For each of 11 crystals that contain manganese, the table shows the maximum atomic spin moment and formation energy. These figures were computed with PBEsol, using VASP 6.6.1.

| crystal | structure | max. spin moment of an atom (μB) | formation energy (eV/atom) |
|---|---|---|---|
| Mn3SnN | Pm-3m | 0.9 | -0.293 |
| MnNiB2P2 | Pm | 1.6 | -0.103 |
| MnCoGe2 | P6/mmm | 1.8 | -0.232 |
| Mn2Fe2Co | C2/m | 2.2 | 0.085 |
| MnZn6 | Cmmm | 2.8 | 0.057 |
| MnCrN2F2 | Cmmm | 3.1 | -0.965 |
| Mn5CdS | P4/mmm | 3.1 | 0.124 |
| Mn2Fe2Ni7Pt5 | P2 | 3.4 | -0.180 |
| MnNiRhGe | F-43m | 3.4 | -0.280 |
| MnCu5 | Cmmm | 3.5 | 0.086 |
| Ti2MnSnO6 | R3 | 4.4 | -2.358 |

At one end of the formation energy column stands Mn5CdS with 0.124 eV/atom. At the other end stands Ti2MnSnO6 with -2.358 eV/atom. Sorted by formation energy, the crystals show no orderly pattern in their maximum atomic spin moments.